### Crystals of space group I-4m2: calculated minimum direct gap and density

I ran r2SCAN calculations in VASP 6.6.1 for 9 crystals of space group I-4m2, and the table below gives the minimum direct gap and density that came out of them.

| crystal | minimum direct gap (eV) | density (g/cm³) |
|---|---|---|
| Al2GaAsP2 | 2.0 | 3.4 |
| Si4GeC5 | 1.9 | 3.8 |
| ScNbO4 | 2.8 | 4.2 |
| Al2GaN3 | 3.8 | 4.3 |
| Al2InSbAs2 | 1.1 | 4.5 |
| GaB2SbAs2 | 0.4 | 5.5 |
| LiLaSb2O7 | 0.8 | 5.6 |
| Pb5TeSe2S2 | 0.8 | 6.6 |
| Pb4TeSeS2 | 0.4 | 7.7 |

The density and the minimum direct gap broadly run against each other here, so that a higher density usually comes with a smaller minimum direct gap. Al2GaN3 and Al2GaAsP2 go against the trend. With a density of 4.3 g/cm³, Al2GaN3 lies above Al2GaAsP2 at 3.4 g/cm³, while its minimum direct gap is larger, at 3.8 eV against 2.0 eV. Pb5TeSe2S2 and GaB2SbAs2 go against it too, since Pb5TeSe2S2 has the higher density (6.6 g/cm³ against 5.5 g/cm³) and yet its minimum direct gap is larger than that of GaB2SbAs2 (0.8 eV against 0.4 eV). The mean density is 4.1 g/cm³ for the 3 crystals that contain aluminium and 5.6 g/cm³ for all the others. The density ranges from 3.4 g/cm³ for Al2GaAsP2 up to 7.7 g/cm³ for Pb4TeSeS2.